**Computed density of states near the Fermi level and defect formation energy for copper vacancies**

Let me start with what is in the table: 13 copper vacancies and their density of states near the Fermi level and defect formation energy, each value from a VASP calculation with PBEsol.

```
crystal       crystal structure                                                      defect  DOS within 0.4 eV of the Fermi level (states/eV per atom)  defect formation energy (eV)
Al5Cu4Ag                     Cm  Cu vacancy (next to 2 Ag, 7 Al and 3 Cu), cell of 29 atoms                                                        0.2                          0.82
Al4NiCu3                   Pmmm                  Cu vacancy (8-fold site), cell of 31 atoms                                                        0.2                          0.19
AlCuAg                     Imm2                                Cu vacancy, cell of 26 atoms                                                        0.2                          0.44
Ba2LaTaCu2O8             P4/mmm                                Cu vacancy, cell of 27 atoms                                                        0.3                          1.58
Cu6GeSn                    Pmm2                  Cu vacancy (site 4 of 4), cell of 31 atoms                                                        0.3                          0.53
AlCu6Ag7                     Pm                  Cu vacancy (site 6 of 6), cell of 27 atoms                                                        0.3                          0.78
MgCu                       P4mm                 Cu vacancy (13-fold site), cell of 23 atoms                                                        0.3                          0.85
MnAlCu2                 Heusler                                Cu vacancy, cell of 31 atoms                                                        0.4                          0.98
La4Cu3Bi8                 P-4m2                  Cu vacancy (site 1 of 3), cell of 29 atoms                                                        0.5                          0.00
TiAl2Cu                  P4/mmm                                Cu vacancy, cell of 31 atoms                                                        0.5                          0.53
ZrCu5                     F-43m                 Cu vacancy (16-fold site), cell of 23 atoms                                                        0.5                          1.74
Cu6PtRh                   P-6m2                  Cu vacancy (site 2 of 2), cell of 23 atoms                                                        0.6                          1.43
LaCu2                    P6/mmm                                Cu vacancy, cell of 35 atoms                                                        0.7                          0.55
```

If we look down the defect formation energy column, the Cu vacancy in ZrCu5 has the highest defect formation energy, 1.74 eV, while the Cu vacancy in La4Cu3Bi8 has the lowest defect formation energy, 0.00 eV. As for defect formation energy and density of states near the Fermi level, I can't see a clear link between them in these numbers. The defects are neutral, and their energies are for atoms exchanged with the pure elements.